# Minimum direct gap and volume per atom across crystals that contain carbon

I calculated the minimum direct gap and volume per atom for 10 crystals that contain carbon with rev-vdW-DF2, using CP2K, and put the results in the table below.

| crystal | structure | minimum direct gap (eV) | volume per atom (Å³) |
|---|---|---|---|
| H3CCl | P2_1/c | 5.27 | 12.67 |
| SiC | wurtzite | 4.08 | 10.47 |
| TiC | zinc blende | 0.40 | 13.11 |
| Li2CO3 | C2/c | 5.11 | 9.97 |
| GeSiC2 | R3m | 2.10 | 11.85 |
| AgCSN | R3m | 2.52 | 22.58 |
| Te2C | Pa-3 | 1.42 | 36.53 |
| SrAs2C | R-3m | 0.70 | 34.05 |
| CuCSN | R3m | 2.33 | 17.18 |
| CO2 | P6_422 | 6.12 | 8.29 |

Of all the crystals listed, Te2C has the largest volume per atom and CO2 the smallest volume per atom: 36.53 Å³ and 8.29 Å³, respectively. Crystals with a larger volume per atom mostly have a smaller minimum direct gap, though not in every case. One exception is H3CCl compared with SiC: the volume per atom of H3CCl is larger (12.67 Å³ against 10.47 Å³), but its minimum direct gap is larger, at 5.27 eV against 4.08 eV.